## Refractive index and effective hole mass for a set of crystals of space group Pmm2

The refractive index and effective hole mass listed here for 11 crystals of space group Pmm2 are calculated values (PBE, VASP).

```
crystal     long-wavelength refractive index  hole mass (mₑ)
Al5GaAs6                                 3.2            0.20
Al3InAs2P2                               3.1            0.25
Al5GaAs3P3                               3.0            0.26
Al3Ga3AsP5                               3.1            0.27
Al5GaAs5P                                3.2            0.35
CdPbTeSe                                 2.9            0.57
ZrTiPb2O6                                2.5            0.57
ZnPbSeS                                  2.8            0.60
ZrSnPb2O6                                2.4            0.69
ZrTiGe2O6                                2.4            0.82
CaCdSeS                                  2.2            2.15
```

No crystal in the table exceeds CaCdSeS in effective hole mass (2.15 mₑ), and none falls below Al5GaAs6 (0.20 mₑ). Sorting by effective hole mass roughly reverses the order by refractive index, with lower refractive indices mostly among crystals of larger effective hole mass.

The tendency fails for Al5GaAs5P compared with Al3InAs2P2. Its effective hole mass is larger (0.35 mₑ against 0.25 mₑ), but its refractive index is higher (3.2 against 3.1). Mean effective hole mass: 1.11 mₑ for the 3 crystals that contain selenium, 0.43 mₑ for the remaining ones.